# Gap between filled and empty levels and maximum atomic spin moment across point defects in crystals that contain oxygen

The table lists gap between filled and empty levels and maximum atomic spin moment for 16 point defects in crystals that contain oxygen, calculated with HSE03 in the unnamed code. All structures were relaxed with PBEsol before these calculations.

| crystal | crystal structure | defect | gap between filled and empty levels (eV) | max. spin moment of an atom (μB) |
|---|---|---|---|---|
| Zn2PHO5 | P-1 | Cu-doped, cell of 36 atoms | 3.79 | 0.780 |
| SrTiO3 | Amm2 | V-doped, cell of 30 atoms | 1.69 | 0.752 |
| AlPO4 | I-4 | Al-on-P antisite, −1% biaxial strain in the (001) plane, cell of 30 atoms | 1.68 | 0.403 |
| HfTi3O8 | C222 | Ti vacancy (site 2 of 2), cell of 35 atoms | 1.35 | 0.808 |
| SiGeSn2O8 | Cmm2 | Nb-doped, cell of 48 atoms | 1.09 | 0.454 |
| BaScIO2 | Cmcm | Se-doped, cell of 30 atoms | 0.99 | 0.725 |
| LaYCuAuO4 | P-6m2 | Mn-doped, cell of 48 atoms | 0.83 | 3.335 |
| Ba3ZrHf2O9 | P4/mmm | Fe-doped, cell of 30 atoms | 0.80 | 3.332 |
| SiGe3O8 | C2 | Al-doped, cell of 48 atoms | 0.59 | 0.217 |
| MgHfTiO5 | Amm2 | Ta-doped, cell of 48 atoms | 0.52 | 0.514 |
| YScSiO5 | C2 | middle pair of F dopants, cell of 32 atoms | 0.51 | 0.365 |
| Sc2GaInO6 | R3 | Sc vacancy (site 1 of 2), cell of 39 atoms | 0.45 | 0.618 |
| Hf2TiO6 | C222 | 25% Ag | 0.37 | 0.315 |
| Mg3Zn2O5 | R-3m | Mg vacancy (site 2 of 2), cell of 39 atoms | 0.00 | 0.309 |
| Sr2TiGeO6 | Fm-3m | P-doped, cell of 40 atoms | 0.00 | 0.290 |
| Si2SnO6 | C2 | In-doped, cell of 36 atoms | 0.00 | 0.141 |

Crystals with a larger gap between filled and empty levels mostly have a larger maximum atomic spin moment as well. The Al-on-P antisite in AlPO4 and Fe-doped Ba3ZrHf2O9 go against this tendency. The Al-on-P antisite in AlPO4 has the larger gap between filled and empty levels (1.68 eV against 0.80 eV), yet its maximum atomic spin moment is smaller: 0.403 μB against 3.332 μB.